So far, 11 films with (110) faces have been calculated with PBEsol in GPAW, and their work function and density of states near the Fermi level are listed in the table. As input, the calculations used structures previously relaxed with PBE.

```
crystal,crystal structure,film,work function (eV),DOS within 0.2 eV of the Fermi level (states/eV per atom)
ZrTaC2(110),P4/mmm,9.2 Å,3.6,0.231
Ag(110),fcc,4.4 Å,4.4,0.316
AgPb(110),CsCl type,15.5 Å,4.1,0.465
HfTiSi4(110),F222,6.4 Å,4.1,0.466
CuSe2(110),Pnnm,7.9 Å,5.2,0.504
TiVSi4(110),F222,4.1 Å,4.0,0.681
TiAlCoNi(110),P4mm,8.4 Å,4.4,0.760
AlRu(110),CsCl type,8.5 Å,4.8,0.885
ScAg(110),CsCl type,12.2 Å,3.7,1.009
CoCu2(110),fluorite,5.9 Å,4.1,1.545
HfTi3(110),P4/mmm,10.6 Å,4.1,1.944
```

Here, work function seems unrelated to density of states near the Fermi level. At 1.944 states/eV per atom, the density of states near the Fermi level of HfTi3(110) is the highest in the set, while ZrTaC2(110) comes lowest with 0.231 states/eV per atom.